The following table gathers calculated values of the surface energy and mean nearest-neighbour distance for 11 films with (010) faces. All of them come from PBE calculations carried out in Quantum ESPRESSO.

| crystal | crystal structure | film | surface energy (J/m²) | mean nearest-neighbour distance (Å) |
|---|---|---|---|---|
| In4Sn(010) | C2/m | 3.6 Å | 0.386 | 3.123 |
| TiTaSiGe(010) | Cm | 3.6 Å | 1.709 | 2.570 |
| VPt2(010) | Immm | 5.7 Å | 2.679 | 2.667 |
| CaCl2(010) | Pnnm | 13.0 Å | 0.234 | 2.714 |
| TiNiGe(010) | Pnma | 7.5 Å | 2.161 | 2.408 |
| TiW(010) | Cmmm | 6.8 Å | 2.466 | 2.700 |
| Cs2CuAgO2(010) | C2/m | 8.9 Å | 0.199 | 2.227 |
| Si2N2O(010) | Cmc2_1 | 11.1 Å | 2.029 | 1.661 |
| VBiN2F2(010) | Cmmm | 15.1 Å | 0.159 | 2.002 |
| Na2MnCl4(010) | Pbam | 6.0 Å | 0.217 | 2.561 |
| HfSi(010) | Pnma | 5.7 Å | 1.805 | 2.542 |

Of the crystals in the table, VPt2(010) has the highest surface energy, at 2.679 J/m², and VBiN2F2(010) the lowest, at 0.159 J/m². In this table, the surface energy and the mean nearest-neighbour distance show no clear relation to each other. The 3 crystals that contain titanium have a mean surface energy of 2.112 J/m², the others one of 0.963 J/m².